### Electron affinity, surface energy, band gap and ionisation energy of films that contain gold

The electron affinity, surface energy, band gap and ionisation energy tabulated here were calculated for 15 films that contain gold. The calculations used PBE and were run in Quantum ESPRESSO.

```
crystal            crystal structure    film  electron affinity (eV)  surface energy (J/m²)  band gap (eV)  ionisation energy (eV)
AuPS4(100)                       I-4  13.1 Å                   5.242                 −0.265            0.6                     5.8
InAuTe2(11-20)                   R3m   9.3 Å                   4.245                  0.122            0.8                     5.0
CsAu(110)                  CsCl type   9.3 Å                   2.441                  0.131            1.4                     3.9
CsRbAu2Se2(010)                 Amm2   7.2 Å                   2.584                  0.132            1.7                     4.3
RbAu(110)                  CsCl type  14.8 Å                   2.841                  0.149            0.7                     3.6
Na2Au2TeSe(010)                 Amm2   7.0 Å                   3.742                  0.155            1.4                     5.1
InAuSb2(11-20)                   R3m   6.8 Å                   4.026                  0.211            0.2                     4.2
InAu2BiSb2(11-20)                R3m   4.6 Å                   4.008                  0.248            0.5                     4.5
KNa2AuO2(001)                   Pnnm   4.0 Å                   0.944                  0.339            1.3                     2.2
Au2S3(010)                      Fdd2   7.2 Å                   4.862                  0.366            0.4                     5.3
Au4N3F3(100)                      C2   9.0 Å                   5.774                  0.506            0.3                     6.1
SrAuBi(11-20)               P6_3/mmc   9.8 Å                   3.515                  0.538            0.3                     3.8
Sr2AgAuBi2(11-20)              P-6m2   9.8 Å                   3.568                  0.557            0.3                     3.8
AlAuO2(11-20)               P6_3/mmc   5.9 Å                   4.125                  1.001            1.1                     5.3
Au2O3(010)                      Fdd2  13.0 Å                   6.314                  1.098            0.2                     6.5
```

The electron affinity and the ionisation energy broadly rise together: entries whose electron affinity is larger mostly have an ionisation energy that is higher too. One departure from the trend involves Sr2AgAuBi2(11-20) and CsRbAu2Se2(010). The electron affinity is 3.568 eV for Sr2AgAuBi2(11-20) and 2.584 eV for CsRbAu2Se2(010), whereas the ionisation energy is 3.8 eV and 4.3 eV respectively, so the ionisation energy of Sr2AgAuBi2(11-20) is lower despite its larger electron affinity. RbAu(110) and CsAu(110) also run against the tendency, in that the larger electron affinity belongs to RbAu(110) (2.841 eV, against 2.441 eV for CsAu(110)), while the ionisation energy of RbAu(110), 3.6 eV, is lower than the 3.9 eV found for CsAu(110).